## Calculated density and volume per atom for crystals that contain titanium

We ran PBEsol+D3(BJ)-ATM calculations in the unnamed code for 6 crystals that contain titanium. The table shows the resulting density and volume per atom. The mean atomic mass is not a calculated result. It follows from the formula.

```
crystal   structure  density (g/cm³)  volume per atom (Å³)  mean atomic mass (u)
TiTe2     CdI2 type            7.070                  23.7                101.02
TiPtSe3S       P3m1            7.418                  19.1                 85.32
TiReS4        P-6m2            6.002                  16.7                 60.39
TiCu         P4/nmm            6.940                  13.3                 55.71
ZrTiO4        I-4m2            4.462                  12.6                 33.85
BaTiO3         Amm2            6.253                  12.4                 46.64
```

Compare the mean atomic mass and density columns. Mostly, where the mean atomic mass is higher, the density is higher too. The trend is not strict. For TiTe2 the mean atomic mass is 101.02 u, for TiPtSe3S it is 85.32 u. So TiTe2 has the higher mean atomic mass. But the density of TiTe2 (7.070 g/cm³) is lower than that of TiPtSe3S (7.418 g/cm³). Why is TiTe2 less dense than TiPtSe3S? Its atoms are heavier, but they take up more room: 23.7 Å³ against 19.1 Å³. Density is mean atomic mass divided by volume per atom. So the larger volume explains it. Of all crystals in the table, TiPtSe3S has the highest density (7.418 g/cm³). ZrTiO4 has the lowest density (4.462 g/cm³).